## Record of band gap and electron affinity for films with (0001) faces that contain sulfur

For 6 films with (0001) faces that contain sulfur, the band gap and electron affinity were calculated with HSE06@PBE using GPAW. The results are tabulated below. The calculations started from structures already relaxed with PBEsol.

| crystal | crystal structure | film | band gap (eV) | electron affinity (eV) |
|---|---|---|---|---|
| In2S3(0001) | R-3c | 8.8 Å | 2.686 | 4.783 |
| Lu2S3(0001) | R-3c | 12.0 Å | 3.300 | 4.563 |
| Si2SO3(0001) | – | 7 Å, S at the surface | 4.196 | 3.782 |
| Si5S2O8(0001) | – | 9 Å, S at the surface | 4.231 | 3.744 |
| Si7S2O12(0001) | – | 13 Å, S at the surface | 4.290 | 3.688 |
| C5S2O8(0001) | – | 8 Å, S at the surface | 3.853 | 3.042 |

In most cases, a crystal with a larger band gap showed a smaller electron affinity. Si5S2O8(0001) and C5S2O8(0001) were one exception. Although Si5S2O8(0001) had the larger band gap (4.231 eV, against 3.853 eV for C5S2O8(0001)), its electron affinity of 3.744 eV was larger than the 3.042 eV of C5S2O8(0001). At the top of the range for electron affinity stood In2S3(0001) with 4.783 eV, and at the bottom stood C5S2O8(0001) with 3.042 eV.